Longitudinal speed of sound and mean nearest-neighbour distance in crystals that contain indium

This table covers 11 crystals that contain indium. Its columns hold the longitudinal speed of sound and mean nearest-neighbour distance, which we obtain from MACE-MPA-0 calculations in MACE.

```
crystal        structure  longitudinal speed of sound (km/s)  mean nearest-neighbour distance (Å)
In2Au2SnSb          Amm2                               2.804                               2.9084
LiInSn      half-Heusler                               2.880                               2.9312
Ga4InSb5             I-4                               3.841                               2.7035
YInSeO               R3m                               3.977                               2.5694
Ga4InSbP4            R3m                               4.957                               2.4279
Na7InO4             Cmmm                               5.142                               2.3360
YInN2             P4/mmm                               6.272                               2.4044
TiInH2O4              Pm                               6.292                               1.4398
InAlN2             P-4m2                               6.830                               1.9816
Ga3InB4O12           R32                               7.447                               1.5154
YSc4InN6              Pm                               8.128                               2.2590
```

Crystals with a higher longitudinal speed of sound mostly have a smaller mean nearest-neighbour distance. The tendency fails for YSc4InN6 against TiInH2O4: the longitudinal speed of sound of YSc4InN6 is higher (8.128 km/s versus 6.292 km/s), and still its mean nearest-neighbour distance is larger (2.2590 Å versus 1.4398 Å).